**Calculated maximum atomic spin moment and gap between filled and empty levels for point defects in crystals that contain sulfur**

The maximum atomic spin moment and gap between filled and empty levels of 6 point defects in crystals that contain sulfur, calculated at the HSE06 level with VASP, are listed in the table. Structural relaxation was performed separately, using r2SCAN+rVV10, before the properties were computed.

```
crystal	crystal structure	defect	max. spin moment of an atom (μB)	gap between filled and empty levels (eV)
Sb2S3	Pnma	Pd-doped, cell of 40 atoms	0.34	1.18
SiS2	Ibam	Fe-doped, cell of 48 atoms	3.43	0.96
HfS2	CdI2 type	Au-doped, cell of 27 atoms	0.20	0.96
SnPS3	R-3	Ga-doped, cell of 30 atoms	0.32	0.45
SnS2	P6_3mc	Zn-doped, cell of 24 atoms	0.22	0.00
ZrS2	CdI2 type	Mo-doped, cell of 27 atoms	1.72	0.00
```

No clear relation between gap between filled and empty levels and maximum atomic spin moment is apparent in this set.